For 14 crystals that contain zinc we calculated the minimum direct gaps with mBJ in VASP 6.6.1, and the table collects those values. Just so it's clear, the relaxation of the structures was done earlier, with r2SCAN. Unlike the other values, the mean atomic mass doesn't come from a calculation. The formula fixes it.

| crystal | mean atomic mass (u) | minimum direct gap (eV) |
|---|---|---|
| ZnHgTeSe (P3m1) | 118.1 | 0.52 |
| Zn2PbTe2Se (Imm2) | 112.0 | 2.03 |
| ZnHgSe2 (Pmn2_1) | 106.0 | 1.07 |
| Zn3HgSeS3 (R3m) | 71.5 | 2.24 |
| Li2ZnGeTe2Se2 (P1) | 70.6 | 2.09 |
| Zn2PHSe5 (P-1) | 62.0 | 2.44 |
| MgZnSe2 (P-4m2) | 61.9 | 3.25 |
| CdZnS2 (P3m1) | 60.5 | 2.62 |
| Y4MgZnS8 (F-43m) | 50.1 | 2.27 |
| ZnS (NiAs type) | 48.7 | 3.26 |
| ZnGeN2 (Pna2_1) | 41.5 | 2.96 |
| ScZn4InO7 (P6_3/mmc) | 41.0 | 3.01 |
| ZnGeO3 (R-3) | 37.2 | 4.62 |
| Zn4Si3GeN8 (P-4) | 33.2 | 3.99 |

- A crystal with a larger minimum direct gap here usually has a lower mean atomic mass, though it isn't a strict rule.
- If you compare MgZnSe2 with Y4MgZnS8, it goes against the trend. MgZnSe2 has the larger minimum direct gap (3.25 eV against 2.27 eV), and still its mean atomic mass (61.9 u) is higher than that of Y4MgZnS8 (50.1 u).
- Going by the trend, ZnS has the larger minimum direct gap, 3.26 eV against 3.01 eV for ScZn4InO7, so one would expect the usual ordering in mean atomic mass. It does not hold here either, since 48.7 u for ZnS is higher than 41.0 u for ScZn4InO7.
- Averaged over the 3 crystals that contain mercury, the minimum direct gap is 1.28 eV, while the others come to 2.96 eV.
- The minimum direct gap spans from 0.52 eV for ZnHgTeSe up to 4.62 eV for ZnGeO3.